Here, 12 point defects in crystals that contain antimony are listed with their change in volume per atom and distance to the site's neighbours. Each value was computed with PBE in VASP.

| crystal | crystal structure | defect | change in volume (%) | mean distance to neighbours (Å) |
|---|---|---|---|---|
| In5Sb4As | I-4m2 | 20% Ti | -2.5 | 2.734 |
| Al2Ga3Sb5 | Cm | 11.1% Mg | 0.8 | 2.781 |
| GaIn2SbAs2 | P3m1 | Al-doped, cell of 24 atoms | -0.1 | 2.640 |
| Ga5Sb4P | R3m | 20% Ge | 2.6 | 2.739 |
| La2AgIrSb2 | R3m | Pb-doped, cell of 24 atoms | 3.2 | 3.266 |
| GaFeSb2O6 | R3 | Ge-doped, cell of 30 atoms | -2.5 | 1.900 |
| AlGa4InSb6 | P3m1 | Hg-doped, cell of 36 atoms | 0.8 | 2.808 |
| BaCa2SbN | P4/mmm | 25% O | -0.7 | 2.614 |
| In4SbP3 | P-43m | C-doped, cell of 32 atoms | -2.8 | 2.250 |
| GaSb | zinc blende | 6.25% Sn | 2.2 | 2.878 |
| GaIn5SbP5 | P3m1 | 5% Se | 1.3 | 2.767 |
| GaInSbAs | R3m | Hg-doped, cell of 28 atoms | -0.2 | 2.716 |

Crystals with a larger change in volume per atom tend to have a larger distance to the site's neighbours as well. This is a general trend and not a strict rule. Comparing Ga5Sb4P with 20% Ge and Hg-doped AlGa4InSb6 shows an exception. The change in volume per atom is larger for Ga5Sb4P with 20% Ge (2.6 %) than for Hg-doped AlGa4InSb6 (0.8 %). The distance to the site's neighbours, however, is smaller for Ga5Sb4P with 20% Ge (2.739 Å) than for Hg-doped AlGa4InSb6 (2.808 Å).